We report the band gap and volume per atom of 16 crystals of space group Fm-3m, calculated at the PBEsol level with SIESTA. We list the mean atomic mass for reference. It follows from the formula.

| crystal | mean atomic mass (u) | band gap (eV) | volume per atom (Å³) |
|---|---|---|---|
| Sr2ZnReO6 | 52 | 0.000 | 12.37 |
| Cs2PdBr6 | 95 | 0.349 | 31.96 |
| TiMoPb2O6 | 65 | 0.000 | 12.41 |
| Sr2CdReO6 | 57 | 0.000 | 13.75 |
| CsTlCl3 | 89 | 0.467 | 33.07 |
| BaCaTi2O6 | 37 | 1.783 | 11.98 |
| Ba2NbSnO6 | 58 | 0.000 | 14.94 |
| BaSrHf2O6 | 68 | 3.556 | 14.06 |
| Ba2CaWO6 | 59 | 2.705 | 14.69 |
| Cs2TaNbO6 | 64 | 1.469 | 13.74 |
| Mg2FeH6 | 12 | 1.736 | 7.09 |
| Rb2NbCl6 | 53 | 0.000 | 25.98 |
| K2CuSbI6 | 102 | 0.000 | 38.99 |
| K2NiF6 | 28 | 1.526 | 14.31 |
| Cs2PdCl6 | 65 | 1.144 | 28.41 |
| Cs2PdI6 | 126 | 0.000 | 37.19 |

The volume per atom and the mean atomic mass broadly rise together: where the volume per atom is larger, the mean atomic mass is mostly higher. An exception appears for Rb2NbCl6 and TiMoPb2O6, where Rb2NbCl6 has the larger volume per atom (25.98 Å³ against 12.41 Å³) but a lower mean atomic mass (53 u against 65 u). Likewise, Ba2NbSnO6 combines a larger volume per atom than BaSrHf2O6 (14.94 Å³ compared with 14.06 Å³) with a mean atomic mass that is lower (58 u compared with 68 u). Some of the crystals considered here exist only on paper, and calculations like these cannot show whether all of them can be made.